### Survey of maximum atomic spin moment and defect formation energy in point defects in crystals that contain cadmium

For 9 point defects in crystals that contain cadmium, the maximum atomic spin moment and defect formation energy were calculated with PBEsol in Quantum ESPRESSO. The results follow.

```
crystal    crystal structure                                      defect  max. spin moment of an atom (μB)  defect formation energy (eV)
Ga2CdGeN4                I-4  Ga vacancy (site 1 of 2), cell of 31 atoms                              0.20                          6.96
ZnCdSiO4          I2_12_12_1         Cd-on-Si antisite, cell of 28 atoms                              0.40                         10.03
Cd2SnO4                 Pbam         Cd-on-Sn antisite, cell of 28 atoms                              0.27                          5.04
ScAlCdO4                 R3m         Cd-on-Sc antisite, cell of 28 atoms                              0.12                          8.09
CdNiO2                  R-3m         Cd-on-Ni antisite, cell of 28 atoms                              1.49                         -0.76
Mg2ZnCdO4               R-3m                Zn vacancy, cell of 31 atoms                              0.19                          5.35
MnCdSe2                 C2/m         Mn-on-Cd antisite, cell of 32 atoms                              4.16                          0.33
Sc2CdO4               spinel                Sc vacancy, cell of 27 atoms                              0.42                         13.53
Ga2CdO4               spinel                Ga vacancy, cell of 27 atoms                              0.38                          9.06
```

The Sc vacancy in Sc2CdO4 shows the highest defect formation energy of the set, 13.53 eV, and the Cd-on-Ni antisite in CdNiO2 the lowest, -0.76 eV. The maximum atomic spin moment and the defect formation energy show no evident connection here.

All defects are taken as neutral, and their energies are for atoms exchanged with the pure elements.